Below you find the Young's modulus, density and longitudinal speed of sound of 13 crystals of two elements. None of these values were measured. They were calculated with MACE-MPA-0 in MACE.

\begin{tabular}{lrrrr}
\hline
crystal & structure & Young's modulus (GPa) & density (g/cm³) & longitudinal speed of sound (km/s) \\
\hline
Co2Rh & CdI2 type & 303.9 & 9.9 & 6.233 \\
NbS & I4\_1md & 238.6 & 6.7 & 7.723 \\
MgRh & CsCl type & 145.7 & 6.9 & 5.165 \\
CaGe2 & CdI2 type & 70.2 & 4.4 & 4.481 \\
NbMo & Cmme & 189.3 & 9.3 & 6.085 \\
CoAg3 & Cu3Au type & 95.3 & 9.6 & 3.913 \\
GeC3 & P-4m2 & 376.4 & 5.2 & 8.987 \\
Ir2Sb & antifluorite & 150.2 & 15.3 & 4.080 \\
ZnSe & wurtzite & 67.8 & 5.0 & 4.306 \\
Co11Rh & Pmm2 & 244.5 & 9.2 & 5.957 \\
NiCu4 & R-3m & 146.2 & 8.8 & 4.943 \\
Ca3Cd8 & Im-3m & 41.4 & 5.8 & 3.172 \\
NiPd & P4/nmm & 185.4 & 10.3 & 5.138 \\
\hline
\end{tabular}

Let us start with the longitudinal speed of sound. GeC3 has the highest longitudinal speed of sound in the table, at 8.987 km/s. Ca3Cd8 has the lowest, at 3.172 km/s. There is a tendency in the table. Crystals with a higher Young's modulus generally show a higher longitudinal speed of sound. It holds for most crystals, but not necessarily for all. Here is one exception. The Young's modulus of CoAg3 is 95.3 GPa, and that of ZnSe is 67.8 GPa. So CoAg3 has the higher Young's modulus. But the longitudinal speed of sound of CoAg3 is lower: 3.913 km/s, compared with 4.306 km/s for ZnSe.